## Results for crystals that contain scandium: Fermi velocity, density and volume per atom

The Fermi velocity, density and volume per atom in this table rest on calculations with PBE in Quantum ESPRESSO 7.5 and cover 11 crystals that contain scandium.

| crystal | mean Fermi velocity (×10⁵ m/s) | density (g/cm³) | volume per atom (Å³) |
|---|---|---|---|
| ScInPd2 (Heusler) | 6.39 | 8.65 | 17.89 |
| CuScO2 (P4/mmm) | 5.05 | 5.46 | 10.67 |
| ScPt (CsCl type) | 6.88 | 11.11 | 17.93 |
| ScInBiN (P3m1) | 4.14 | 6.98 | 22.77 |
| ScAgSe2 (P4/mmm) | 5.02 | 5.99 | 21.55 |
| YMgScOs (F-43m) | 3.86 | 7.08 | 20.43 |
| ScCl2 (fluorite) | 1.12 | 2.95 | 21.75 |
| ScS (rock salt) | 7.12 | 3.60 | 17.75 |
| ScBr2 (fluorite) | 1.15 | 4.31 | 26.28 |
| ScInSn (half-Heusler) | 3.96 | 5.57 | 27.68 |
| LiSc2Pt (Heusler) | 2.34 | 6.73 | 18.01 |

At 7.12 ×10⁵ m/s, the Fermi velocity of ScS is the highest in the table. The lowest Fermi velocity belongs to ScCl2, with 1.12 ×10⁵ m/s. As a rule, the volume per atom is smaller where the Fermi velocity is higher, with some exceptions.

Compared with LiSc2Pt, ScInBiN has a higher Fermi velocity (4.14 ×10⁵ m/s against 2.34 ×10⁵ m/s) and still a volume per atom that is larger (22.77 Å³ against 18.01 Å³). With Fermi velocities of 5.05 ×10⁵ m/s and 5.02 ×10⁵ m/s, CuScO2 and ScAgSe2 are close in Fermi velocity. Their volumes per atom, 10.67 Å³ and 21.55 Å³, are not.